This table covers 10 films that contain sulfur. For each crystal it gives the minimum direct gap, surface energy and electron affinity. The values come from calculations with PBEsol+D3(BJ), run in SIESTA.

```
crystal          crystal structure    film  minimum direct gap (eV)  surface energy (J/m²)  electron affinity (eV)
CdZnS2(11-20)                 P3m1   7.9 Å                     2.41                    0.7                   3.850
CdS(11-20)                wurtzite   4.1 Å                     2.61                    0.6                   3.502
Zn3SeS2(010)                  Imm2  11.6 Å                     2.22                    0.9                   3.638
HgS(110)               zinc blende  12.5 Å                     0.65                    0.5                   4.988
CaSO4(110)                   F-43m   6.0 Å                     5.40                    0.2                   2.065
KBiS2(11-20)                  R-3m   4.2 Å                     2.46                    0.6                   2.037
Zn3Cd2S5(11-20)                R3m   5.9 Å                     2.54                    0.8                   3.626
In2S3(11-20)                  R-3c  13.1 Å                     0.42                    0.9                   5.676
MgHgS2(11-20)                  R3m   4.1 Å                     2.66                    0.6                   3.510
Cd2HgS3(11-20)                P3m1   6.2 Å                     1.64                    0.7                   3.917
```

Crystals with a larger minimum direct gap mostly have a smaller electron affinity. MgHgS2(11-20) and KBiS2(11-20) form an exception. MgHgS2(11-20) has the larger minimum direct gap of the two, with 2.66 eV against 2.46 eV. Its electron affinity, however, is larger, with 3.510 eV against 2.037 eV. Among these crystals, the electron affinity is largest for In2S3(11-20) (5.676 eV). It is smallest for KBiS2(11-20) (2.037 eV).